**Calculated mean nearest-neighbour distance and surface energy of films that contain cadmium**

The table below lists the mean nearest-neighbour distance and surface energy of 17 films that contain cadmium, calculated with PET-MAD-S 1.6+D3(BJ) in UPET.

<table>
<tr><th>crystal</th><th>crystal structure</th><th>film</th><th>mean nearest-neighbour distance (Å)</th><th>surface energy (J/m²)</th></tr>
<tr><td>Zn4CdSe5(11-20)</td><td>R3m</td><td>4.0 Å</td><td>2.39</td><td>0.462</td></tr>
<tr><td>ZnBe3Cd2Te3Se3(10-10)</td><td>P31m</td><td>18.3 Å</td><td>2.35</td><td>0.464</td></tr>
<tr><td>ZnCd2S3(100)</td><td>I-4m2</td><td>6.1 Å</td><td>2.39</td><td>0.654</td></tr>
<tr><td>Cd3Hg2SeS4(100)</td><td>I-4m2</td><td>8.3 Å</td><td>2.49</td><td>0.459</td></tr>
<tr><td>CdHg4Te5(11-20)</td><td>R3m</td><td>4.6 Å</td><td>2.76</td><td>0.271</td></tr>
<tr><td>Cd2SeS(11-20)</td><td>P3m1</td><td>4.3 Å</td><td>2.49</td><td>0.434</td></tr>
<tr><td>CdHgS2(100)</td><td>Pmn2_1</td><td>8.5 Å</td><td>2.48</td><td>0.426</td></tr>
<tr><td>Zn2Cd3Te3S2(11-20)</td><td>R3m</td><td>8.5 Å</td><td>2.52</td><td>0.321</td></tr>
<tr><td>ZnCdTe2(100)</td><td>Pmn2_1</td><td>9.0 Å</td><td>2.64</td><td>0.371</td></tr>
<tr><td>MgCd3O4(010)</td><td>Amm2</td><td>13.0 Å</td><td>2.04</td><td>1.037</td></tr>
<tr><td>CdHg4TeSe4(010)</td><td>Imm2</td><td>9.0 Å</td><td>2.62</td><td>0.321</td></tr>
<tr><td>ZnCd4Te4Se(100)</td><td>I-4m2</td><td>9.0 Å</td><td>2.68</td><td>0.408</td></tr>
<tr><td>Zn3Cd2S5(11-20)</td><td>R3m</td><td>3.9 Å</td><td>2.29</td><td>0.497</td></tr>
<tr><td>CdSe(11-20)</td><td>wurtzite</td><td>6.5 Å</td><td>2.59</td><td>0.470</td></tr>
<tr><td>Cd4HgTe4Se(100)</td><td>Imm2</td><td>9.1 Å</td><td>2.72</td><td>0.363</td></tr>
<tr><td>Cd2HgTe2Se(010)</td><td>Imm2</td><td>9.2 Å</td><td>2.70</td><td>0.357</td></tr>
<tr><td>Zn2Cd3Se2S3(11-20)</td><td>R3m</td><td>6.1 Å</td><td>2.40</td><td>0.566</td></tr>
</table>

- Compare the surface energy and mean nearest-neighbour distance columns: a higher surface energy tends to go with a smaller mean nearest-neighbour distance.
- Not every pair follows this. For ZnCd4Te4Se(100) and Zn2Cd3Te3S2(11-20) the surface energy is 0.408 J/m² and 0.321 J/m², and the mean nearest-neighbour distance is 2.68 Å and 2.52 Å, so ZnCd4Te4Se(100) has the higher surface energy but the larger mean nearest-neighbour distance.
- Among these crystals, CdHg4Te5(11-20) has the lowest surface energy (0.271 J/m²) and MgCd3O4(010) the highest (1.037 J/m²).
- Mean surface energy: 0.359 J/m² for the 8 crystals that contain tellurium, 0.556 J/m² for all others.